**Crystals of three elements: minimum direct gaps**

Listed below are 14 crystals of three elements with their minimum direct gaps, as calculated with G0W0@r2SCAN in VASP 6.6.1. Before these calculations, all structures had been relaxed using HSE06+D3. The mean atomic mass was not a calculated result. It followed directly from the chemical formula.

| crystal | structure | mean atomic mass (u) | minimum direct gap (eV) |
|---|---|---|---|
| FeC5O5 | C2/c | 17.81 | 6.384 |
| CSO | R3m | 20.02 | 9.090 |
| CaCl2O4 | Ccce | 25.00 | 6.050 |
| AlSbCl6 | C2/m | 45.18 | 6.123 |
| V2Pd3S8 | P-3m1 | 52.12 | 2.450 |
| Al2TeSe | P-6m2 | 65.13 | 2.647 |
| Ga8Se5S3 | P3m1 | 65.55 | 2.403 |
| GaHgCl4 | P-1 | 68.69 | 5.371 |
| AuCN | R3m | 74.33 | 5.675 |
| AlSbBr6 | C2/m | 78.52 | 4.873 |
| Mo4Se7S | R3m | 80.72 | 1.768 |
| In2TeSe | P-3m1 | 109.05 | 1.143 |
| La2Te2S | R-3m | 113.02 | 2.224 |
| AlSbI6 | C2/m | 113.77 | 3.698 |

The crystals with the larger minimum direct gap generally had the lower mean atomic mass. Compared with V2Pd3S8, AuCN had a larger minimum direct gap, 5.675 eV against 2.450 eV, but a higher mean atomic mass, 74.33 u against 52.12 u, contrary to the tendency.